### Young's modulus, minimum optical phonon frequency and formation energy for a set of crystals of space group C2/m

This table summarizes Young's modulus, minimum optical phonon frequency and formation energy of 11 crystals of space group C2/m, as computed at the PBEsol level with VASP 6.6.1.

| crystal | Young's modulus (GPa) | min. optical phonon at Γ (cm⁻¹) | formation energy (eV/atom) |
|---|---|---|---|
| InCu7O4 | 18 | 22.7 | −0.42 |
| InAg | 32 | 66.1 | 0.01 |
| Sr2PtSeO6 | 79 | 88.5 | −1.65 |
| TiZnO3 | 112 | 95.4 | −2.39 |
| NaCo2AgO4 | 121 | 49.7 | −1.02 |
| Ga2Si2O7 | 164 | 44.4 | −2.41 |
| HfTiSn2O8 | 253 | 95.0 | −2.57 |
| NbP2 | 271 | 166.1 | −0.80 |
| YScInN3 | 272 | 119.6 | −1.23 |
| Al4SiO8 | 277 | 174.5 | −3.04 |
| W3Si4Ge2 | 427 | 144.6 | −0.29 |

Crystals with a higher minimum optical phonon frequency tend to have a higher Young's modulus as well. Compared with Ga2Si2O7, Sr2PtSeO6 has a higher minimum optical phonon frequency (88.5 cm⁻¹ versus 44.4 cm⁻¹) and yet a lower Young's modulus (79 GPa versus 164 GPa). On average, Young's modulus is 289 GPa for the 3 crystals that contain silicon and 145 GPa for the rest.